### Crystals that contain carbon compared by Poisson's ratio, density and volume per atom

Below are Poisson's ratio, density and volume per atom of 10 crystals that contain carbon, calculated with PET-MAD-S 1.6 using UPET 0.3.1. Mean atomic mass comes straight from the formula, not from the calculations.

| crystal | structure | Poisson's ratio | mean atomic mass (u) | density (g/cm³) | volume per atom (Å³) |
|---|---|---|---|---|---|
| Si7SnC8 | P3m1 | 0.19 | 26 | 3.860 | 11.06 |
| Hf4CN3 | Pm-3m | 0.24 | 96 | 13.453 | 11.85 |
| V3W2C5 | I-4m2 | 0.38 | 58 | 8.028 | 12.01 |
| VGaC2 | P6_3mc | 0.33 | 36 | 4.990 | 12.04 |
| Zr3HfCN3 | R3m | 0.22 | 63 | 8.548 | 12.29 |
| TiRuWC | P-6m2 | 0.32 | 86 | 11.327 | 12.64 |
| NbAlC | R3m | 0.27 | 44 | 5.760 | 12.67 |
| TiTa2VC2 | Pm | 0.28 | 81 | 10.427 | 12.87 |
| Hf5SnC6 | P-62m | 0.25 | 90 | 10.011 | 14.97 |
| GaIn3Tl4C6 | Pm | 0.31 | 93 | 8.696 | 17.78 |

V3W2C5 has the highest Poisson's ratio (0.38), Si7SnC8 the lowest (0.19). There is no clear relation between the Poisson's ratio and the volume per atom in this table. For the 3 entries that contain vanadium, the Poisson's ratio averages 0.33. The remaining ones average 0.26.